### Calculated surface energy and mean nearest-neighbour distance for films with (100) faces

The table below lists the surface energy and mean nearest-neighbour distance of 11 films with (100) faces, all calculated with PET-OMAD-S in UPET 0.3.1.

```
crystal,crystal structure,film,surface energy (J/m²),mean nearest-neighbour distance (Å)
NbW2CN2(100),C2,6.1 Å,3.136,2.08
CoNiSi2(100),P2_1,8.9 Å,2.086,2.25
IrSbS(100),Pmn2_1,3.8 Å,0.994,2.37
Ga2AsCl(100),Pmn2_1,4.0 Å,0.225,2.40
PdSi(100),Pnma,11.2 Å,1.666,2.41
AlGa2SbAs2(100),Pmn2_1,4.1 Å,0.545,2.45
TiPdSi2(100),Pmn2_1,5.9 Å,1.391,2.49
WMoSi4(100),C2/m,8.1 Å,2.494,2.55
TiW2(100),Fmmm,4.7 Å,3.303,2.57
GaIn2Sb2As(100),Imm2,8.8 Å,0.424,2.59
Al2GaSb3(100),Imm2,4.4 Å,0.518,2.61
```

The surface energy is highest for TiW2(100) and lowest for Ga2AsCl(100), at 3.303 J/m² and 0.225 J/m² respectively. There is no clear trend linking the mean nearest-neighbour distance to the surface energy in this set. Averaged over the 3 entries that contain tungsten, the surface energy comes to 2.978 J/m², against 0.981 J/m² for the remaining crystals. Ga2AsCl(100) and PdSi(100) have almost the same mean nearest-neighbour distance (2.40 Å and 2.41 Å), but their surface energy differs clearly: 0.225 J/m² against 1.666 J/m².